Worked example: defect formation energy and outward shift of the neighbours of point defects in crystals that contain zirconium

Consider 7 point defects in crystals that contain zirconium. For each of them, defect formation energy and outward shift of the neighbours were calculated with PET-OMAD-S, using UPET 0.3.1, and the results are collected in the table.

| crystal | crystal structure | defect | defect formation energy (eV) | mean outward shift of neighbours (Å) |
|---|---|---|---|---|
| ZrN | NiAs type | Zr vacancy, +0.8% biaxial strain in the (0001) plane, cell of 35 atoms | 5.31 | 0.13 |
| ZrTiN2 | R-3m | N vacancy, cell of 27 atoms | 2.93 | 0.08 |
| Zr3CN | R3c | C vacancy, cell of 29 atoms | 1.59 | 0.06 |
| ZrCuSi2 | P4/nmm | Zr-on-Cu antisite, cell of 32 atoms | 1.39 | 0.13 |
| ZrMo2 | cubic Laves | Mo-on-Zr antisite, cell of 24 atoms | 1.16 | −0.03 |
| ZrOs | CsCl type | Zr-on-Os antisite, cell of 32 atoms | 0.85 | 0.05 |
| Zr2TiPtSi4 | Pm | Ti-on-Zr antisite (site 2 of 2), cell of 32 atoms | 0.39 | −0.07 |

At the top of the range stands the Zr vacancy in ZrN, with a defect formation energy of 5.31 eV. At the bottom stands the Ti-on-Zr antisite in Zr2TiPtSi4, with 0.39 eV. Next, set defect formation energy against outward shift of the neighbours. On the whole, the crystals with a higher defect formation energy are those with a larger outward shift of the neighbours. The N vacancy in ZrTiN2 runs against this trend. Its defect formation energy is higher than that of the Zr-on-Cu antisite in ZrCuSi2 (2.93 eV against 1.39 eV), yet its outward shift of the neighbours is smaller (0.08 Å against 0.13 Å). Averaged over the 3 crystals that contain nitrogen, the defect formation energy comes to 3.28 eV, compared with 0.95 eV for the rest.